## On the Poisson's ratio, bulk modulus, mean nearest-neighbour distance and shear modulus of crystals of four elements

For 6 crystals of four elements we list here the Poisson's ratio, bulk modulus, mean nearest-neighbour distance and shear modulus, which were obtained from calculations with MACE-MPA-0, carried out in MACE.

```
crystal              Poisson's ratio  bulk modulus (GPa)  mean nearest-neighbour distance (Å)  shear modulus (GPa)
NaLaRu2O6 (Imm2)               0.386              165.61                                 2.08                40.71
HfW2Mo3C6 (P3m1)               0.323              366.73                                 2.19               147.29
Ta2Co11NiMo2 (Amm2)            0.301              231.03                                 2.49               105.81
AlGa2SbAs2 (Pm)                0.287               57.71                                 2.51                28.57
AlIn4Sb2As3 (R3m)              0.317               48.29                                 2.69                20.12
Cd4TeSe2S (Pmmm)               0.307               51.87                                 2.82                23.04
```

- Among these crystals the mean nearest-neighbour distance is largest for Cd4TeSe2S, at 2.82 Å, and smallest for NaLaRu2O6, at 2.08 Å.
- The bulk modulus broadly moves against the mean nearest-neighbour distance, so that crystals whose mean nearest-neighbour distance is larger tend to have a bulk modulus that is lower.
- Compare HfW2Mo3C6 and NaLaRu2O6. Although the mean nearest-neighbour distance of HfW2Mo3C6 is larger (2.19 Å against 2.08 Å), its bulk modulus (366.73 GPa) is higher than the 165.61 GPa of NaLaRu2O6.
- Ta2Co11NiMo2, with a mean nearest-neighbour distance of 2.49 Å, and AlGa2SbAs2, with 2.51 Å, are hardly to be told apart by this measure, but their bulk moduli, 231.03 GPa and 57.71 GPa, are clearly different.